Computed values of surface energy, work function, mean nearest-neighbour distance and density of states near the Fermi level for films with (100) faces

The table below lists the surface energy, work function, mean nearest-neighbour distance and density of states near the Fermi level of 16 films with (100) faces, as I calculated them with PBEsol in the unnamed plane-wave code.

```
crystal	crystal structure	film	surface energy (J/m²)	work function (eV)	mean nearest-neighbour distance (Å)	DOS within 0.2 eV of the Fermi level (states/eV per atom)
NbW8(100)	I4/mmm	4.8 Å	4.50	4.30	2.6263	1.61
TiW(100)	Cmmm	9.4 Å	2.92	3.89	2.6483	1.39
V8Au(100)	I4/mmm	4.4 Å	3.13	3.80	2.4307	1.34
NiPtMo(100)	Imm2	4.0 Å	2.75	4.94	2.4529	1.21
NbAl3(100)	I4/mmm	3.8 Å	2.19	4.18	2.6375	0.98
TiSi2(100)	Cmcm	5.3 Å	2.32	4.43	2.5015	0.82
Sr2Cu3O5(100)	Cmmm	7.8 Å	0.95	4.31	1.9815	0.77
ZrHfTi2N2(100)	Cmmm	3.5 Å	2.25	3.83	2.0938	0.76
Cu3SbSe4(100)	I-42m	8.4 Å	0.62	4.96	2.3682	0.68
YCu2Si2(100)	I4/mmm	5.9 Å	1.86	4.28	2.4501	0.57
NbPSe(100)	Immm	8.6 Å	1.46	4.88	2.4478	0.53
In3SbTe2(100)	Immm	6.5 Å	0.50	4.33	2.9423	0.52
ZrPtGe2(100)	Pmn2_1	6.1 Å	1.34	4.44	2.6275	0.47
Al2NiPt(100)	I4/mmm	8.3 Å	1.50	4.78	2.4873	0.37
AlCu(100)	C2/m	8.8 Å	1.56	4.09	2.4521	0.35
CuAg2Sn(100)	Pmn2_1	9.2 Å	0.81	4.57	2.7642	0.24
```

Crystals with a higher surface energy mostly have a higher density of states near the Fermi level as well. One deviation concerns AlCu(100) and Cu3SbSe4(100): with 1.56 J/m² against 0.62 J/m², AlCu(100) has the higher surface energy, yet its density of states near the Fermi level, 0.35 states/eV per atom, is lower than the 0.68 states/eV per atom of Cu3SbSe4(100). The tendency likewise fails for YCu2Si2(100) and Sr2Cu3O5(100). With 1.86 J/m², YCu2Si2(100) has the higher surface energy of the two (Sr2Cu3O5(100): 0.95 J/m²), and still its density of states near the Fermi level of 0.57 states/eV per atom is lower than the 0.77 states/eV per atom of Sr2Cu3O5(100). The density of states near the Fermi level of NbW8(100), 1.61 states/eV per atom, is the highest in the table, and that of CuAg2Sn(100), 0.24 states/eV per atom, is the lowest.